I have now computed band gap and surface energy for 18 films with (100) faces that contain arsenic with PBEsol, running Quantum ESPRESSO 7.5, and the results are collected in the following table.

```
crystal         crystal structure   film  band gap (eV)  surface energy (J/m²)
ZrCuSiAs(100)              P4/nmm  3.6 Å           0.00                    1.7
TaNbAsP(100)                 Imm2  8.4 Å           0.00                    2.7
BaCoNiAs2(100)              I-4m2  7.9 Å           0.00                    0.8
CsZr2As2(100)              I4/mmm  6.8 Å           0.00                    1.0
SrRu2As2(100)              I4/mmm  4.2 Å           0.00                    1.5
MnAs(100)                    Pnma  5.4 Å           0.00                    2.0
TiAsTe(100)                  Immm  5.3 Å           0.00                    1.1
LiMgAs(100)                P4/nmm  9.8 Å           0.00                    0.9
In5As4P(100)                I-4m2  6.4 Å           0.36                    0.6
In3As2P(100)                 Imm2  6.4 Å           0.42                    0.6
Ba2PbAs2(100)              Cmc2_1  8.9 Å           0.79                    0.6
GaIn4As4P(100)              I-4m2  8.4 Å           0.87                    0.6
AlIn4As5(100)               I-4m2  8.5 Å           0.92                    0.6
In2BAs3(100)                 Imm2  3.9 Å           1.15                    0.4
Al2AsP(100)                Pmn2_1  7.9 Å           1.16                    0.9
Ga2AsN(100)                Pmn2_1  7.1 Å           1.27                    0.7
In5As2P3(100)               I-4m2  4.2 Å           1.58                    0.5
Al5As3P2(100)               I-4m2  4.0 Å           1.90                    0.7
```

TaNbAsP(100) comes out with the highest surface energy in the table, 2.7 J/m², while the lowest surface energy, 0.4 J/m², belongs to In2BAs3(100). As far as I can see, the surface energy tends to run against the band gap: where the band gap is larger, the surface energy is usually lower. The trend fails for Al2AsP(100) and In5As4P(100). Al2AsP(100) leads in band gap, 1.16 eV to 0.36 eV, and yet its surface energy of 0.9 J/m² is higher than the 0.6 J/m² of In5As4P(100).